**Distance to the site's neighbours and maximum gap near the Fermi level computed for point defects in crystals that contain arsenic**

What follows are calculated distance to the site's neighbours and maximum gap near the Fermi level for 11 point defects in crystals that contain arsenic. I did the calculations in VASP at the r2SCAN level.

| crystal | crystal structure | defect | mean distance to neighbours (Å) | max. gap near the Fermi level (eV) |
|---|---|---|---|---|
| MgSnAsP | I2_12_12_1 | Te-doped, cell of 32 atoms | 2.834 | 1.2 |
| Ga3As2P | Cm | Ge-doped, cell of 24 atoms | 2.427 | 1.0 |
| AlBAs2 | Cm | Ge-doped, cell of 32 atoms | 2.474 | 0.2 |
| Ga6SbAs5 | R3 | 10% Si | 2.397 | 0.3 |
| LiAsO3 | R-3 | N-doped, cell of 40 atoms | 1.953 | 2.2 |
| SrCd2As2 | P-3m1 | Li-doped, cell of 30 atoms | 2.716 | 0.7 |
| Al5GaAs6 | Cm | 20% Pb | 2.755 | 0.3 |
| In4AsP3 | R3m | Al-doped, cell of 32 atoms | 2.422 | 0.8 |
| Al3AsPN | Imm2 | Sn-doped, cell of 30 atoms | 2.499 | 0.5 |
| In5As4P | Cm | 6.67% Zn | 2.450 | 0.4 |
| AlGaAsP | Pmm2 | Cd-doped, cell of 32 atoms | 2.553 | 1.4 |

The distance to the site's neighbours ranges from 1.953 Å for N-doped LiAsO3 up to 2.834 Å for Te-doped MgSnAsP. Maximum gap near the Fermi level and distance to the site's neighbours don't seem to be connected here in any obvious way.